# Calculated volume per atom, elastic constant C12 and elastic constant C11 of crystals that contain hydrogen

The table lists the volume per atom, elastic constant C12 and elastic constant C11 of 8 crystals that contain hydrogen, calculated with MACE-MPA-0+D3(BJ) in MACE 0.3.16.

```
crystal,structure,volume per atom (Å³),C12 (GPa),C11 (GPa)
RbInH4,I-4m2,18.1,16,16
K2SrH2Br2,P4/mmm,31.5,7,37
Na2GaH4ClO4,P4/nmm,12.1,20,40
K2CdH2Br2,P4/mmm,24.9,25,49
Cd3H4O5,P-3m1,10.9,47,100
Li2PdH4,I4/mmm,9.0,-7,102
AgH,wurtzite,10.9,82,135
Zn3H4O5,P-3m1,8.6,83,142
```

Crystals with a larger volume per atom mostly have a lower elastic constant C11. Compare K2SrH2Br2 and RbInH4: the volume per atom is 31.5 Å³ against 18.1 Å³, so larger for K2SrH2Br2, but the elastic constant C11 of K2SrH2Br2, 37 GPa, is higher than the 16 GPa of RbInH4.